The following table gives calculated mean nearest-neighbour distance, electron affinity and surface energy for 19 films with (100) faces. The calculations used PBE and were carried out in Quantum ESPRESSO.

```
crystal,crystal structure,film,mean nearest-neighbour distance (Å),electron affinity (eV),surface energy (J/m²)
K4I2O(100),I4/mmm,10.7 Å,2.89,1.83,0.2
Rb2S3(100),Cmc2_1,11.3 Å,2.57,3.06,0.2
CdHgS2(100),Pmn2_1,6.3 Å,2.50,4.34,0.2
Na5Br4Cl(100),I4/mmm,6.3 Å,2.91,2.37,0.3
BaSeO4(100),Pnma,4.6 Å,1.85,2.99,0.3
Pb5TeS4(100),C2/m,12.4 Å,2.82,3.76,0.3
Pb5Te2Se3(100),C2/m,12.9 Å,2.99,4.03,0.3
TiSiO4(100),Cmmm,6.3 Å,1.76,4.67,0.3
Li2CN2(100),I4/mmm,7.4 Å,1.55,1.38,0.4
Zn2CdS3(100),I-4m2,7.9 Å,2.35,4.00,0.4
AlGa4P5(100),Imm2,3.9 Å,2.30,3.69,0.6
SiO2(100),Pna2_1,5.1 Å,1.63,2.76,0.7
TiO2(100),rutile,7.0 Å,1.88,5.68,0.7
Al2PN(100),P-4m2,12.4 Å,2.06,4.17,0.8
YSc2InN4(100),I-4m2,9.4 Å,2.23,2.84,0.9
ZrTiO4(100),C2/m,10.3 Å,1.98,4.02,1.1
HfSiSe(100),P4/nmm,3.6 Å,2.52,4.75,1.2
YAlGaN3(100),P2_1,5.1 Å,1.92,1.94,1.5
Mg5ZnO6(100),C2/m,9.0 Å,2.05,2.84,2.1
```

In this table, mean nearest-neighbour distance and electron affinity show no clear relation to each other.